### Formation energy and maximum atomic spin moment across a set of crystals of space group C2/c

Using VASP with PBE+U, the formation energy and maximum atomic spin moment were calculated for 9 crystals of space group C2/c. The table below shows what came out. The mean atomic mass in the table comes from the formula of each crystal, not from the calculations.

| crystal | formation energy (eV/atom) | max. spin moment of an atom (μB) | mean atomic mass (u) |
|---|---|---|---|
| VFeBi2O6 | −1.87 | 3.7 | 62.1 |
| TlNiPO4 | −2.02 | 1.8 | 51.1 |
| MnTlFeF6 | −2.66 | 4.7 | 47.7 |
| SrMnAgF6 | −2.91 | 3.9 | 40.5 |
| ZnNiGe2O6 | −1.88 | 1.8 | 36.5 |
| LiCdCoF6 | −2.54 | 3.3 | 32.5 |
| NaCdFe2F9 | −2.67 | 4.4 | 32.2 |
| LiCrCu2F7 | −2.36 | 3.0 | 29.0 |
| Na2FeS2O8 | −2.05 | 3.8 | 22.6 |

The 4 crystals that contain iron have a mean maximum atomic spin moment of 4.2 μB, while the rest have a mean of 2.8 μB. In this table, a larger maximum atomic spin moment mostly comes with a lower formation energy. We should read this as a tendency, since not every pair of crystals follows it. We can see an exception when we compare VFeBi2O6 with TlNiPO4. VFeBi2O6 has the larger maximum atomic spin moment (3.7 μB against 1.8 μB), and yet its formation energy of −1.87 eV/atom is higher than the −2.02 eV/atom of TlNiPO4.